This table holds the mean nearest-neighbour distance, formation energy and density of 10 crystals that contain zinc. All values were computed in VASP 6.6.1 at the PBEsol level.

| crystal | structure | mean nearest-neighbour distance (Å) | formation energy (eV/atom) | density (g/cm³) |
|---|---|---|---|---|
| MgZnO2 | F-43m | 1.9701 | -2.09 | 4.260 |
| ZnNi2O4 | Imma | 1.9185 | -1.05 | 6.024 |
| MgZnCd2Se4 | P1 | 2.5220 | -0.74 | 5.000 |
| ZnCd3SeS3 | P1 | 2.4368 | -0.63 | 4.978 |
| Lu6ZnSnC2 | P4/mmm | 2.5290 | -0.57 | 10.148 |
| Mg2ZnAs2 | P3m1 | 2.6088 | -0.46 | 4.425 |
| ZnPtSeO | R3m | 2.0600 | -0.45 | 9.950 |
| Zn4Hg2Te3Se3 | P3m1 | 2.5394 | -0.37 | 6.515 |
| Zn3Pd3GeSn | Pm | 2.6554 | -0.34 | 9.609 |
| ZnCdHg4Te6 | C2 | 2.7091 | -0.16 | 8.236 |

Of the crystals in the table, ZnCdHg4Te6 has the largest mean nearest-neighbour distance, 2.7091 Å, and ZnNi2O4 the smallest, 1.9185 Å. As a tendency, the crystals with the larger mean nearest-neighbour distances are also those with the higher formation energies, with some exceptions. This does not hold for MgZnCd2Se4 against ZnPtSeO. With 2.5220 Å its mean nearest-neighbour distance is larger than the 2.0600 Å of ZnPtSeO, but its formation energy is lower: -0.74 eV/atom compared with -0.45 eV/atom.